The table lists the band gap and net spin moment per atom of 9 crystals that contain chlorine. I calculated all values with r2SCAN in VASP. The crystal structures used here had been relaxed beforehand with PBE.

```
crystal,structure,band gap (eV),net moment per atom (μB)
Li6CoCl8,Fm-3m,0.0,0.20
SmY2ClO4,P4/mmm,0.0,0.62
K2ReCl2F4,P4/mmm,0.0,0.40
MnNiCl4,Cmmm,1.0,0.50
CoCl2,I-42d,1.4,1.00
K2ReICl5,I4mm,1.7,0.33
NdClO,Cmme,1.7,0.00
K3Mn2Cl7,I4/mmm,2.4,0.83
Li6MnCl8,Fm-3m,3.5,0.33
```

For the crystals that contain manganese, 3 in all, the mean band gap comes to 2.3 eV, against 0.8 eV for the remaining ones. In this table, the band gap and the net spin moment per atom show no clear relation.